**Calculated values of Debye temperature and shear modulus for crystals that contain nickel**

This table collects calculated values of Debye temperature and shear modulus for 7 crystals that contain nickel. The calculations used PET-OMAD-S as implemented in UPET.

```
crystal	structure	elastic Debye temperature (K)	shear modulus (GPa)
NiAs2	Pa-3	358.14	53.5
Al2InNi3	P-3m1	381.43	53.1
ScAl2Ni3	P-3m1	430.59	54.1
Ni8WMo	P4/m	436.55	95.1
NiSiGe	half-Heusler	347.18	39.1
Ni3PtSi8	Pm-3m	345.40	36.2
AlNi	P4/mmm	467.32	61.4
```

Crystals with a higher shear modulus tend to have a higher Debye temperature as well. The tendency does not hold for NiAs2 and Al2InNi3. Although the shear modulus is higher for NiAs2, at 53.5 GPa compared with 53.1 GPa, its Debye temperature of 358.14 K is lower than the 381.43 K of Al2InNi3. With a shear modulus of 53.5 GPa, NiAs2 is close to ScAl2Ni3 at 54.1 GPa. Its Debye temperature of 358.14 K, however, lies well apart from the 430.59 K of ScAl2Ni3.